## Band gaps of crystals of two elements

Here are the calculated band gaps of 9 crystals of two elements. Method: HSE06@PBE, run in GPAW 26.7.0. The relaxed structures come from PBEsol. The column with mean atomic mass needs no calculation. The formula fixes it.

```
crystal    structure  band gap (eV)  mean atomic mass (u)
HfO2          Pca2_1            6.3                 70.16
In5Cl9          R-3c            3.6                 63.80
CdP2          I4_122            1.4                 58.12
CsBr       CsCl type            5.7                106.41
AgI      zinc blende            2.4                117.39
Si4Ge             C2            1.1                 36.99
YF3        ReO3 type            9.4                 36.48
Si7Sn          P-4m2            0.8                 39.41
KN3             R-3m            5.4                 20.28
```

Across the table, the band gap ranges from 0.8 eV for Si7Sn to 9.4 eV for YF3. There is no clear trend between mean atomic mass and band gap among these crystals. Compare Si4Ge and YF3. Their mean atomic mass is almost the same, 36.99 u and 36.48 u, but the band gap differs: 1.1 eV against 9.4 eV.